## Table of density and lattice parameter b for crystals of space group P-1

The table below lists density and lattice parameter b for 13 crystals of space group P-1. All values were calculated with PBE in SIESTA.

```
crystal,density (g/cm³),b (Å)
SrCaMg2O8,3.49,5.242
Zn2PHO5,4.07,5.725
Zn2AsHO5,4.47,5.850
CaGe2O5,4.61,5.648
Ta4S5O5,4.79,6.009
MgGe2O5,4.83,5.596
K2AgAuO4,5.76,5.669
La4Sc3InO12,5.99,5.884
La4ScIn3O12,6.56,5.995
Hf2SiSnO8,7.57,5.584
TaNb2WO8,7.95,5.717
Hf4ZnAl4Ga2Ag,9.05,5.268
TaW12Mo,18.10,5.293
```

The lattice parameter b ranges from 5.242 Å for SrCaMg2O8 to 6.009 Å for Ta4S5O5. In this set, the lattice parameter b doesn't follow the density in any clear direction. Volumes from PBE tend to be a little larger than measured ones. The densities are therefore a little too low. Calculations like these do not show whether all of these crystals can be made. Some of them exist only on paper.